The following table contains the mean nearest-neighbour distance, band gap and density of 8 crystals of three elements. None of the values are measured. They were obtained from calculations with SCAN+rVV10 in VASP 6.6.1.

| crystal | structure | mean nearest-neighbour distance (Å) | band gap (eV) | density (g/cm³) |
|---|---|---|---|---|
| CdPbS2 | P4/mmm | 2.85 | 0.0 | 6.88 |
| In4Bi3As | P-43m | 2.76 | 0.0 | 6.93 |
| MgTaPt2 | P4/mmm | 2.75 | 0.0 | 16.25 |
| WMoSi4 | P4/mmm | 2.58 | 0.0 | 8.18 |
| BaBiO3 | R-3 | 2.26 | 0.2 | 7.96 |
| NaTaO3 | cubic perovskite | 2.13 | 2.7 | 6.88 |
| YAl3O6 | R3 | 1.90 | 5.9 | 4.65 |
| Ti2N2O | I4/mmm | 1.88 | 1.0 | 3.30 |

The band gap and the density tend to move in opposite directions: most crystals with a larger band gap have a lower density. The comparison of BaBiO3 with CdPbS2 runs against this pattern. Although BaBiO3 has a larger band gap (0.2 eV versus 0.0 eV), its density of 7.96 g/cm³ is higher than that of CdPbS2 (6.88 g/cm³). The highest density in the table belongs to MgTaPt2 (16.25 g/cm³), while Ti2N2O has the lowest (3.30 g/cm³). The 4 crystals that contain oxygen have a mean density of 5.70 g/cm³, compared with 9.56 g/cm³ for the others.